Results for crystals of space group Cm: band gaps

For 9 crystals of space group Cm, the band gaps were calculated with evGW@r2SCAN using VASP, and the results are collected in the table below. Each crystal structure was first relaxed with HSE06, and the calculations were then performed on the relaxed structures. The mean atomic mass needs no calculation, since it follows from the formula alone.

```
crystal,band gap (eV),mean atomic mass (u)
AlCdAgTe3,1.6,105.01
Cd4Te2SeS,1.4,101.98
Cd4SeS3,2.1,78.10
Mg4Te3S,3.6,64.01
Ta3NbO10,3.8,56.84
Mg2TeS,3.8,52.07
Mg4TeS3,3.9,40.12
LaY2Sc3O9,5.8,39.71
LaY2Al3O9,4.8,36.11
```

At the top of the range for band gap is LaY2Sc3O9, with 5.8 eV. At the bottom is Cd4Te2SeS, with 1.4 eV. There is a general tendency for the band gap to fall as the mean atomic mass rises: a higher mean atomic mass mostly goes with a smaller band gap. The trend does not hold everywhere. Compare AlCdAgTe3 and Cd4Te2SeS, with a mean atomic mass of 105.01 u and 101.98 u respectively. Although AlCdAgTe3 has the higher mean atomic mass, its band gap of 1.6 eV is larger than the 1.4 eV found for Cd4Te2SeS. The mean band gap is 1.7 eV among the 3 crystals that contain cadmium and 4.3 eV among the remainder. A similar mean atomic mass does not imply a similar band gap. For Mg4TeS3 and LaY2Sc3O9 the mean atomic masses are 40.12 u and 39.71 u, whereas the band gaps are 3.9 eV and 5.8 eV.